# Point defects in crystals that contain tin: calculated density of states near the Fermi level, change in volume per atom and distance to the site's neighbours

The table below lists the density of states near the Fermi level, change in volume per atom and distance to the site's neighbours of 7 point defects in crystals that contain tin, all calculated with PBE in SIESTA.

```
crystal    crystal structure                                              defect  DOS within 0.4 eV of the Fermi level (states/eV per atom)  change in volume (%)  mean distance to neighbours (Å)
Cu3PtSn4                P2/m                                            16.7% Zn                                                      0.388                  1.80                             2.77
Cd6SnSb               P4/mmm                                            4.17% Pb                                                      0.359                  1.40                             3.31
Au5Sn                    R32                          In-doped, cell of 24 atoms                                                      0.303                 -0.30                             2.97
Cu3Ag3Sn2               Pmm2                                            16.7% Au                                                      0.273                  0.14                             2.94
Ag3Sn                   Pmmn                                              25% In                                                      0.272                 -0.65                             3.03
LaAuSn                P6_3mc  8.33% Li, +1.2% biaxial strain in the (0001) plane                                                      0.226                 -0.02                             3.07
SiSn                   I-4m2                                             16.7% B                                                      0.215                 -6.93                             2.15
```

There is a tendency here: where the density of states near the Fermi level is higher, the change in volume per atom is mostly larger as well. One exception is In-doped Au5Sn compared with Cu3Ag3Sn2 with 16.7% Au. Although the density of states near the Fermi level of In-doped Au5Sn is higher, at 0.303 states/eV per atom against 0.273 states/eV per atom, its change in volume per atom of -0.30 % is smaller than the 0.14 % of Cu3Ag3Sn2 with 16.7% Au. Of all the crystals listed, Cu3PtSn4 with 16.7% Zn has the highest density of states near the Fermi level (0.388 states/eV per atom) and SiSn with 16.7% B the lowest (0.215 states/eV per atom).